This table holds the longitudinal speed of sound, formation energy, mean nearest-neighbour distance and Young's modulus of 7 crystals of space group P4mm. The numbers come from SevenNet-0 calculations run in SevenNet.

| crystal | longitudinal speed of sound (km/s) | formation energy (eV/atom) | mean nearest-neighbour distance (Å) | Young's modulus (GPa) |
|---|---|---|---|---|
| Al3CoNiPt | 4.92 | -0.76 | 2.52 | 76.3 |
| TaCuW2 | 4.01 | 0.05 | 2.68 | 86.4 |
| Al5CoNi3Cu | 5.76 | -0.58 | 2.49 | 98.1 |
| Sr2ZrSnO6 | 6.20 | -2.73 | 2.21 | 147.3 |
| MnFeNi9Pt | 5.25 | -0.04 | 2.48 | 162.7 |
| HfW2MoN2 | 5.11 | -0.58 | 2.14 | 223.2 |
| HfTi3CN3 | 7.91 | -1.61 | 2.11 | 364.7 |

Compare the longitudinal speed of sound and mean nearest-neighbour distance columns. Mostly, where the longitudinal speed of sound is higher, the mean nearest-neighbour distance is smaller. The trend is not strict. For Al5CoNi3Cu the longitudinal speed of sound is 5.76 km/s, for HfW2MoN2 it is 5.11 km/s. So Al5CoNi3Cu has the higher longitudinal speed of sound. But the mean nearest-neighbour distance of Al5CoNi3Cu (2.49 Å) is larger than that of HfW2MoN2 (2.14 Å). Of all crystals in the table, HfTi3CN3 has the highest longitudinal speed of sound (7.91 km/s). TaCuW2 has the lowest longitudinal speed of sound (4.01 km/s).